For 9 crystals of space group P3m1, the table gives the transverse speed of sound and formation energy as calculated with PET-OMat-S in UPET.

| crystal | transverse speed of sound (km/s) | formation energy (eV/atom) |
|---|---|---|
| Al3AsP2 | 4.00 | -0.57 |
| Ta3Co2NiSi3 | 2.55 | -0.32 |
| Li18Si3Pb5 | 1.97 | -0.25 |
| ScGaInN3 | 3.57 | -0.54 |
| Al3NiAg | 3.47 | -0.31 |
| Ga5BAs6 | 2.84 | -0.17 |
| Al4In2AsP5 | 3.39 | -0.45 |
| Hg6Te3Se2S | 1.35 | -0.14 |
| Al2AsP | 3.80 | -0.55 |

A higher formation energy is, for the most part, accompanied by a lower transverse speed of sound. Compare Al3NiAg and Ta3Co2NiSi3: the first has the higher formation energy, -0.31 eV/atom against -0.32 eV/atom, but its transverse speed of sound is higher, 3.47 km/s against 2.55 km/s.